**Calculated values for crystals that contain nitrogen, mean nearest-neighbour distance and density**

This memo covers 8 crystals that contain nitrogen. Their mean nearest-neighbour distance and density come from BEEF-vdW calculations run in VASP 6.6.1 and are given in the table that follows. The mean atomic mass follows from the formula, so it does not depend on the method used.

```json
[
  {"crystal": "Si3N4", "structure": "P6_3/m", "mean nearest-neighbour distance (Å)": 1.74, "density (g/cm³)": 3.2, "mean atomic mass (u)": 20},
  {"crystal": "ZnCN2", "structure": "R-3m", "mean nearest-neighbour distance (Å)": 1.48, "density (g/cm³)": 3.9, "mean atomic mass (u)": 26},
  {"crystal": "TiN", "structure": "rock salt", "mean nearest-neighbour distance (Å)": 2.13, "density (g/cm³)": 5.3, "mean atomic mass (u)": 31},
  {"crystal": "MnN", "structure": "zinc blende", "mean nearest-neighbour distance (Å)": 1.85, "density (g/cm³)": 5.9, "mean atomic mass (u)": 34},
  {"crystal": "NiN", "structure": "zinc blende", "mean nearest-neighbour distance (Å)": 1.89, "density (g/cm³)": 5.8, "mean atomic mass (u)": 36},
  {"crystal": "GaN", "structure": "zinc blende", "mean nearest-neighbour distance (Å)": 1.98, "density (g/cm³)": 5.9, "mean atomic mass (u)": 42},
  {"crystal": "InN", "structure": "wurtzite", "mean nearest-neighbour distance (Å)": 2.19, "density (g/cm³)": 6.6, "mean atomic mass (u)": 64},
  {"crystal": "In5SbP2N2", "structure": "R3m", "mean nearest-neighbour distance (Å)": 2.39, "density (g/cm³)": 5.4, "mean atomic mass (u)": 79}
]
```

The mean nearest-neighbour distance spans a range from 1.48 Å for ZnCN2 up to 2.39 Å for In5SbP2N2. The table shows a positive tendency between mean atomic mass and mean nearest-neighbour distance. A higher mean atomic mass mostly comes with a larger mean nearest-neighbour distance. NiN and TiN go against this tendency. The mean atomic mass of NiN (36 u) is higher than that of TiN (31 u), yet its mean nearest-neighbour distance (1.89 Å) is smaller than the mean nearest-neighbour distance of TiN (2.13 Å).